**Films with (0001) faces and their calculated density of states near the Fermi level, surface energy and mean nearest-neighbour distance**

The following table summarises the density of states near the Fermi level, surface energy and mean nearest-neighbour distance obtained so far for 19 films with (0001) faces. Every value comes from a calculation with PBEsol, run in Quantum ESPRESSO.

| crystal | crystal structure | film | DOS within 0.2 eV of the Fermi level (states/eV per atom) | surface energy (J/m²) | mean nearest-neighbour distance (Å) |
|---|---|---|---|---|---|
| Ni3Sn(0001) | P6_3/mmc | 4.2 Å | 1.42 | 1.64 | 2.4698 |
| BaPb3(0001) | R-3m | 5.7 Å | 0.46 | 0.40 | 3.3053 |
| TaSi2(0001) | P6_222 | 10.9 Å | 0.71 | 2.64 | 2.5749 |
| Pd(0001) | hcp | 13.7 Å | 2.30 | 1.60 | 2.7248 |
| Co3Si(0001) | P6_3/mmc | 5.9 Å | 1.23 | 2.19 | 2.4112 |
| V2O3(0001) | R-3c | 9.5 Å | 0.60 | 1.88 | 1.8772 |
| Nb3Te4(0001) | P6_3/m | 9.0 Å | 0.93 | 1.02 | 2.7229 |
| Ni(0001) | hcp | 4.0 Å | 1.89 | 2.22 | 2.4069 |
| Au(0001) | P6_3/mmc | 12.0 Å | 0.32 | 0.96 | 2.8647 |
| PtIr3(0001) | P6_3/mmc | 6.7 Å | 1.59 | 2.22 | 2.6916 |
| TaNb2Ru9(0001) | P-3m1 | 6.7 Å | 1.28 | 2.68 | 2.6488 |
| In3Ni2(0001) | P-3m1 | 10.6 Å | 0.47 | 1.21 | 2.6159 |
| Cu(0001) | hcp | 10.3 Å | 0.36 | 1.67 | 2.5158 |
| ScZn3(0001) | P6_3/mmc | 8.6 Å | 0.41 | 1.25 | 2.6816 |
| Zr3Hf(0001) | P6_3/mmc | 5.1 Å | 1.63 | 1.71 | 2.9127 |
| La(0001) | P6_3/mmc | 8.8 Å | 1.82 | 0.80 | 3.5311 |
| Li(0001) | hcp | 10.0 Å | 0.52 | 0.53 | 2.9834 |
| MnFe2Ni9(0001) | P-3m1 | 18.2 Å | 0.83 | 2.45 | 2.4494 |
| Ag(0001) | R-3m | 4.7 Å | 0.29 | 1.01 | 2.8415 |

The mean nearest-neighbour distance ranges from 1.8772 Å for V2O3(0001) up to 3.5311 Å for La(0001). There is a general tendency for the surface energy to be lower where the mean nearest-neighbour distance is larger, even if not every crystal follows it. The comparison between TaNb2Ru9(0001) and V2O3(0001) runs the other way. Although the mean nearest-neighbour distance of TaNb2Ru9(0001) is larger, at 2.6488 Å against 1.8772 Å, its surface energy is higher, at 2.68 J/m² against 1.88 J/m². Although the mean nearest-neighbour distance of TaNb2Ru9(0001) (2.6488 Å) is very close to that of ScZn3(0001) (2.6816 Å), the two differ clearly in surface energy, with 2.68 J/m² against 1.25 J/m².